### Computed minimum direct gaps of crystals of space group Cm

The table lists minimum direct gaps for 8 crystals of space group Cm, calculated at the SCAN level with VASP. Structures used here come from an earlier relaxation with rev-vdW-DF2. Unlike the other columns, the mean atomic mass follows directly from the formula.

```
crystal,minimum direct gap (eV),mean atomic mass (u)
ZnGeSn2O4,1.404,55
CaSn3O4,1.287,58
CdSn3O4,1.155,67
BaSn3O4,1.072,70
WMoTe4,1.065,132
SrSn3O4,1.054,63
Mo4Te2SeS5,0.733,73
GeSb2Te3Se,0.202,111
```

The mean atomic mass tends to run against the minimum direct gap: a larger minimum direct gap usually comes with a lower mean atomic mass. Compare BaSn3O4 with SrSn3O4: the minimum direct gap is 1.072 eV against 1.054 eV, while the mean atomic mass is 70 u against 63 u, so the mean atomic mass of BaSn3O4 is higher despite its larger minimum direct gap. WMoTe4 and Mo4Te2SeS5 likewise break the trend. The minimum direct gap of WMoTe4 is larger, at 1.065 eV compared with 0.733 eV, whereas its mean atomic mass is higher: 132 u against 73 u for Mo4Te2SeS5. The 5 crystals that contain oxygen have a mean minimum direct gap of 1.194 eV, the others one of 0.667 eV. The minimum direct gap of ZnGeSn2O4, 1.404 eV, is the largest minimum direct gap listed, while that of GeSb2Te3Se, 0.202 eV, is the smallest minimum direct gap. The minimum direct gap does not change in one direction through CaSn3O4 1.287 eV, SrSn3O4 1.054 eV, BaSn3O4 1.072 eV, although only a single element descends its group.